We calculated the formation energy, volume per atom and maximum atomic spin moment of 10 crystals of four elements with PBE, using the unnamed plane-wave code. The results are listed below.

```
crystal,formation energy (eV/atom),volume per atom (Å³),max. spin moment of an atom (μB)
TiTa8AlC6 (P-6m2),-0.584,13.08,0.299
Ni2Au4Pd3Sb3 (P3m1),0.080,20.18,0.697
Fe3CoNiPt (Amm2),-0.084,12.27,2.810
Cu2GeSnO6 (R3),-1.041,10.97,0.660
Ti2Nb3CrN6 (Cm),-1.117,10.12,1.952
KHf2TiO6 (C2/m),-2.897,15.51,0.617
Ba2VPO6 (P4/mmm),-2.260,12.26,1.256
La2TiMnS6 (Fm-3m),-1.407,20.51,3.006
MnFe4Co2Pt (P4/mmm),-0.005,12.26,2.763
Mn6Zn2BN (P4/mmm),-0.086,11.74,2.223
```

No clear trend links the volume per atom to the maximum atomic spin moment across these crystals.